Point defects in crystals that contain zirconium and their maximum gap near the Fermi level and maximum atomic spin moment

The calculations used PBEsol in Quantum ESPRESSO 7.5 and cover 6 point defects in crystals that contain zirconium. For each, the table gives the maximum gap near the Fermi level and maximum atomic spin moment. The crystal structures had been relaxed beforehand with a different method, PBE.

| crystal | crystal structure | defect | max. gap near the Fermi level (eV) | max. spin moment of an atom (μB) |
|---|---|---|---|---|
| SrZrO3 | Pnma | 25% Na | 3.67 | 0.13 |
| ZrO2 | P4_2/mnm | N interstitial, cell of 25 atoms | 1.32 | 0.31 |
| ZrHf3O8 | Pmm2 | Ta-doped, cell of 24 atoms | 3.90 | 0.34 |
| ZrHf2N4 | Pm | F interstitial, cell of 29 atoms | 1.84 | 0.42 |
| ZrHfO4 | P-4m2 | N-doped, cell of 24 atoms | 2.92 | 0.50 |
| BaSrZr2O6 | I-42m | 16.7% N | 2.09 | 0.62 |

In this table, the maximum atomic spin moment and the maximum gap near the Fermi level show no clear relation. The maximum gap near the Fermi level is largest for Ta-doped ZrHf3O8 and smallest for the N interstitial in ZrO2.